The table below lists the band gap and mean nearest-neighbour distance of 10 single layers, all calculated with BLYP in VASP 6.6.1.

<table>
<tr><th>crystal</th><th>band gap (eV)</th><th>mean nearest-neighbour distance (Å)</th></tr>
<tr><td>HfSiTe</td><td>0.000</td><td>2.82</td></tr>
<tr><td>WMoSe3S</td><td>1.256</td><td>2.52</td></tr>
<tr><td>W2Se3S</td><td>1.363</td><td>2.52</td></tr>
<tr><td>W3MoSe6S2</td><td>1.307</td><td>2.52</td></tr>
<tr><td>WMo3Se6S2</td><td>1.235</td><td>2.52</td></tr>
<tr><td>Ge</td><td>0.000</td><td>2.43</td></tr>
<tr><td>ZrSnN2Cl2</td><td>1.317</td><td>2.36</td></tr>
<tr><td>ZrHfSn2N4Cl4</td><td>1.360</td><td>2.36</td></tr>
<tr><td>Si</td><td>0.000</td><td>2.27</td></tr>
<tr><td>C</td><td>0.000</td><td>1.43</td></tr>
</table>

Averaged over the 4 crystals that contain sulfur, the band gap is 1.290 eV. For the rest it is 0.446 eV. Sorting by band gap leaves the mean nearest-neighbour distance without a clear pattern.